Listed below are the net spin moment per atom and band gap on the k-point mesh of 9 crystals of three elements, as calculated with r2SCAN in VASP. The geometries come from an earlier relaxation with PBE+U. Zero stands for any gap under 0.1 eV. Mean atomic masses are derived from the formulas and do not come from the calculations.

```
crystal,structure,net moment per atom (μB),gap on the k-point mesh (eV),mean atomic mass (u)
K6Mn2O7,P2_1/c,0.000,1.08,30.43
V2GeO4,I2_12_12_1,0.000,0.00,34.07
In2Fe4O9,Pbam,0.000,0.95,39.80
Co3BiF12,Im-3m,0.251,0.84,38.36
Li6FeO4,P1,0.364,0.82,14.68
K14Mn2O9,P-3,0.400,0.80,32.05
Cr2CoO4,spinel,0.428,1.65,32.42
Mn2In2O7,Fd-3m,0.545,1.33,41.05
MnW2O6,P1,0.704,0.16,57.62
```

Of all entries, Cr2CoO4 has the largest band gap on the k-point mesh (1.65 eV) and V2GeO4 the smallest (0.00 eV). In this table, band gap on the k-point mesh and net spin moment per atom show no clear relation.